Computed maximum zone-centre phonon frequency without LO shift, mean nearest-neighbour distance and minimum optical phonon frequency of crystals that contain lutetium

Calculations with PET-OMat-S in UPET gave maximum zone-centre phonon frequency without LO shift, mean nearest-neighbour distance and minimum optical phonon frequency for 21 crystals that contain lutetium. The table collects the results.

| crystal | structure | max. phonon at Γ, no LO shift (cm⁻¹) | mean nearest-neighbour distance (Å) | min. optical phonon at Γ (cm⁻¹) |
|---|---|---|---|---|
| LuAu2B2C | I4/mmm | 1459.97 | 1.9588 | -71.3 |
| LuH2 | fluorite | 1187.64 | 2.1715 | 979.9 |
| LuYAl2O6 | I-42m | 782.16 | 1.9674 | -197.3 |
| LuScAlN3 | I4mm | 735.52 | 2.0857 | -186.2 |
| LuFeNiO4 | R3m | 645.42 | 2.0104 | 86.1 |
| Lu2Fe3Ru3Si4 | P2/m | 462.82 | 2.4694 | -43.3 |
| LuAl2 | cubic Laves | 411.74 | 2.8993 | 107.9 |
| LiLu4GaS8 | F-43m | 325.42 | 2.4740 | 47.8 |
| LuNi2 | cubic Laves | 283.19 | 2.6359 | 108.4 |
| LuFePt | Imma | 270.65 | 2.6926 | 83.8 |
| LuNi2Ge2 | I4/mmm | 264.69 | 2.4925 | 76.1 |
| LuYFe4 | F-43m | 250.38 | 2.6802 | 128.4 |
| LuPt5 | P6/mmm | 245.52 | 2.7387 | -33.4 |
| LuYMgAl | F-43m | 235.04 | 3.1509 | 126.0 |
| LuMnRh2 | Heusler | 178.85 | 2.7662 | 143.0 |
| KLuTeSe | Pmm2 | 174.46 | 2.8843 | 27.4 |
| RbLuTeSe | Pmm2 | 172.95 | 2.9182 | 24.9 |
| LuGa3Te4 | I422 | 167.28 | 2.9433 | -70.8 |
| LuPt3 | Cu3Au type | 159.37 | 2.8792 | 115.6 |
| TbLuTe2 | R-3m | 147.49 | 3.0372 | 46.3 |
| BaLu2Zr | P-6m2 | 146.36 | 3.3120 | 17.9 |

The mean nearest-neighbour distance ranges from 1.9588 Å for LuAu2B2C to 3.3120 Å for BaLu2Zr. The mean nearest-neighbour distance and the maximum zone-centre phonon frequency without LO shift tend to move in opposite directions in this table. One exception is LuAl2. Its mean nearest-neighbour distance of 2.8993 Å exceeds the 2.6802 Å of LuYFe4. Its maximum zone-centre phonon frequency without LO shift, 411.74 cm⁻¹, is nevertheless higher than the 250.38 cm⁻¹ of LuYFe4. Compare LuAu2B2C and LuYAl2O6. Their mean nearest-neighbour distance is almost equal: 1.9588 Å and 1.9674 Å. Their maximum zone-centre phonon frequency without LO shift is not: 1459.97 cm⁻¹ and 782.16 cm⁻¹. In this table, a phonon frequency below zero is an imaginary frequency. The structure in this form is then not stable. Whether these crystals can all be made is not shown by such calculations. Some are purely hypothetical.